This table gives mean nearest-neighbour distance and density for 13 crystals of space group C2. The values are not measured. They were calculated with HSE06, using VASP 6.6.1. The mean atomic mass follows from the chemical formula alone, so it is not a calculated result.

| crystal | mean atomic mass (u) | mean nearest-neighbour distance (Å) | density (g/cm³) |
|---|---|---|---|
| Si2GeO6 | 24.98 | 1.63 | 3.1 |
| Mg3BeGe4P8 | 38.76 | 2.33 | 3.1 |
| BeAg2SiS4 | 47.63 | 2.17 | 4.0 |
| Ta3NbGa4O16 | 48.78 | 1.92 | 7.6 |
| MgCu2GeSe2S2 | 55.76 | 2.32 | 4.4 |
| AlGa3Ag4S8 | 57.76 | 2.35 | 4.4 |
| AlGa3In6P10 | 61.74 | 2.46 | 4.4 |
| CuAg5As2S8 | 63.08 | 2.31 | 4.7 |
| AlGa3Ag4Se8 | 81.21 | 2.48 | 5.4 |
| Zn2GePbAs4 | 88.78 | 2.48 | 6.0 |
| AlGa3Ag4Te8 | 105.53 | 2.68 | 5.7 |
| Cd2Cu3AgI8 | 109.89 | 2.69 | 5.1 |
| Cd2CuAg3I8 | 116.23 | 2.77 | 5.0 |

Cd2CuAg3I8 has the largest mean nearest-neighbour distance, 2.77 Å. Si2GeO6 has the smallest, 1.63 Å. When the crystals are compared by mean atomic mass, those with a higher mean atomic mass mostly also have a larger mean nearest-neighbour distance. The tendency does not hold for Ta3NbGa4O16 and Mg3BeGe4P8. For Ta3NbGa4O16, the mean atomic mass is 48.78 u and the mean nearest-neighbour distance is 1.92 Å. For Mg3BeGe4P8, they are 38.76 u and 2.33 Å. So Ta3NbGa4O16 has the higher mean atomic mass but the smaller mean nearest-neighbour distance. The series AlGa3Ag4S8 2.35 Å, AlGa3Ag4Se8 2.48 Å, AlGa3Ag4Te8 2.68 Å differs in one element only, which moves down a group of the periodic table. Along the series the mean nearest-neighbour distance increases at every step.